### Maximum atomic spin moment and Drude plasma energy for a set of crystals of space group Immm

For 10 crystals of space group Immm, I calculated the maximum atomic spin moment and Drude plasma energy with PBEsol in VASP. The results are in the table below.

| crystal | max. spin moment of an atom (μB) | Drude plasma energy (eV) |
|---|---|---|
| CrMoB4 | 1.47 | 5.31 |
| Ni2Pd | 0.70 | 6.68 |
| Ni2Pt | 0.68 | 6.31 |
| Ni2Au | 0.47 | 5.59 |
| ScMn2S3 | 4.04 | 3.87 |
| AlCo2Rh | 1.58 | 4.78 |
| Sc2MnS3 | 3.90 | 4.69 |
| AlCo2Ir | 1.54 | 4.37 |
| MnFe2Co | 2.09 | 5.08 |
| CoMo3 | 1.01 | 5.67 |

The maximum atomic spin moment and the Drude plasma energy tend to move in opposite directions: crystals with a larger maximum atomic spin moment mostly show a lower Drude plasma energy. An exception can be seen in Ni2Pd, whose maximum atomic spin moment (0.70 μB) is larger than that of Ni2Au (0.47 μB), while its Drude plasma energy (6.68 eV) is higher than that of Ni2Au (5.59 eV).